**Crystals that contain lithium: mean nearest-neighbour distance, formation energy and density**

For 12 crystals that contain lithium, we collect here the mean nearest-neighbour distance, formation energy and density as obtained from MACE-MPA-0 calculations carried out in MACE. The column for mean atomic mass is derived from the chemical formula rather than from the calculations.

\begin{tabular}{lrrrr}
\hline
crystal & mean atomic mass (u) & mean nearest-neighbour distance (Å) & formation energy (eV/atom) & density (g/cm³) \\
\hline
LiLuO2 (I4\_1/amd) & 53.48 & 2.1991 & -3.18 & 7.5 \\
Li2ZrO3 (C2/c) & 25.52 & 2.1077 & -2.83 & 4.0 \\
LiGaO2 (P3m1) & 27.17 & 1.8550 & -1.99 & 4.0 \\
Li3ICl2 (I4/mmm) & 36.44 & 2.5374 & -1.66 & 2.9 \\
K5Li3O4 (P-43m) & 23.36 & 2.5918 & -1.11 & 2.1 \\
LiAuO (Fddd) & 73.30 & 2.0514 & -1.00 & 9.2 \\
LiTiPt2 (Heusler) & 111.24 & 2.6651 & -0.84 & 12.7 \\
LiAg3O2 (R-3m) & 60.42 & 1.9617 & -0.59 & 5.8 \\
Li8Ag4BiSb3 (P-43m) & 66.33 & 2.8594 & -0.43 & 5.9 \\
LiPt3 (Cu3Au type) & 148.05 & 2.7305 & -0.42 & 17.1 \\
LiBSe2 (R3m) & 43.92 & 2.1366 & -0.31 & 3.9 \\
LiAg2Sn (P4\_2/mmc) & 85.35 & 2.8184 & -0.15 & 7.5 \\
\hline
\end{tabular}

In most cases, a crystal with a higher density than another also has a higher mean atomic mass. Among the departures from this tendency is Li2ZrO3. Its density of 4.0 g/cm³ exceeds the 2.9 g/cm³ of Li3ICl2, whereas its mean atomic mass (25.52 u) is lower than the 36.44 u found for Li3ICl2. It may seem surprising that Li3ICl2 is less dense than Li2ZrO3 while having heavier atoms. The explanation is the volume per atom: 21.20 Å³ for Li3ICl2 against 10.48 Å³ for Li2ZrO3. As density equals mean atomic mass divided by volume per atom, the extra room settles the comparison. The density ranges from 2.1 g/cm³ for K5Li3O4 to 17.1 g/cm³ for LiPt3.